## Crystals of three elements: Fermi velocity and density of states near the Fermi level

Below are the Fermi velocity and density of states near the Fermi level for 12 crystals of three elements, calculated with WC as implemented in SIESTA. Before these calculations, all structures had been relaxed with PBEsol. The mean atomic mass in the table is not a calculated result but follows directly from the formula.

| crystal | structure | mean Fermi velocity (×10⁵ m/s) | mean atomic mass (u) | DOS within 0.2 eV of the Fermi level (states/eV per atom) |
|---|---|---|---|---|
| FeCoNi | I4mm | 2.71 | 57.82 | 1.1 |
| MnPd2Sb | Heusler | 5.74 | 97.38 | 0.4 |
| AgRu2W | Heusler | 3.31 | 123.46 | 0.9 |
| MnPt2Sb | Heusler | 5.67 | 141.71 | 0.5 |
| Nb2CuRu | P4/mmm | 3.33 | 87.61 | 0.8 |
| CoNi2Cu | Pmm2 | 2.53 | 59.97 | 1.1 |
| MnRh2Sn | Heusler | 4.22 | 94.87 | 0.5 |
| CrNiSe2 | P-3m1 | 3.34 | 67.16 | 0.6 |
| FeRu2Sn | Heusler | 3.54 | 94.17 | 0.6 |
| CoNi2Cu | R3m | 3.02 | 59.97 | 1.0 |
| ZrMoN2 | R-3m | 4.81 | 53.80 | 0.5 |
| MnNi2Sb | Heusler | 4.42 | 73.52 | 0.5 |

On the whole, a higher density of states near the Fermi level goes along with a lower Fermi velocity in this set. In the sequence MnNi2Sb 4.42 ×10⁵ m/s, MnPd2Sb 5.74 ×10⁵ m/s, MnPt2Sb 5.67 ×10⁵ m/s, the Fermi velocity changes direction along the way rather than moving one way throughout.

Taking only the 3 crystals that contain antimony, the average Fermi velocity is 5.28 ×10⁵ m/s, compared with 3.42 ×10⁵ m/s for those that do not. MnPd2Sb has the highest Fermi velocity in the table at 5.74 ×10⁵ m/s, while CoNi2Cu (Pmm2) has the lowest at 2.53 ×10⁵ m/s.